Listed below are 11 films with (110) faces together with their net spin moment per atom and density of states near the Fermi level. These quantities were computed with LDA (VWN), and the calculations were run in FLEUR MaX-R8.1. The calculations rest on crystal structures obtained beforehand by relaxation with PBEsol.

| crystal | crystal structure | film | net moment per atom (μB) | DOS within 0.2 eV of the Fermi level (states/eV per atom) |
|---|---|---|---|---|
| MnRh(110) | – | 8 Å, Mn at the surface | 1.95 | 1.12 |
| FeCoB(110) | Fmmm | 7.1 Å | 0.97 | 0.82 |
| MnZn(110) | CsCl type | 10.4 Å | 1.52 | 0.85 |
| MnPd(110) | CsCl type | 13.0 Å | 2.20 | 0.54 |
| CoNi(110) | P4/mmm | 6.9 Å | 1.16 | 1.41 |
| FeRu2Pb(110) | Heusler | 11.0 Å | 0.92 | 1.12 |
| BeCo(110) | CsCl type | 14.5 Å | 0.22 | 1.02 |
| FePt(110) | P4/mmm | 7.6 Å | 1.63 | 1.15 |
| FeCo3(110) | Pmmm | 8.0 Å | 1.85 | 1.14 |
| FeCu(110) | P4/mmm | 7.0 Å | 1.34 | 0.93 |
| MnRh2Re(110) | – | 8 Å, Re at the surface | 0.64 | 1.34 |

Of all the entries, MnPd(110) shows the largest net spin moment per atom (2.20 μB), while BeCo(110) shows the smallest net spin moment per atom (0.22 μB). Within this table, the density of states near the Fermi level and the net spin moment per atom show no clear relation to each other. With densities of states near the Fermi level of 1.12 states/eV per atom and 1.14 states/eV per atom, FeRu2Pb(110) and FeCo3(110) are nearly alike in this respect. Their net spin moments per atom, however, are 0.92 μB and 1.85 μB respectively.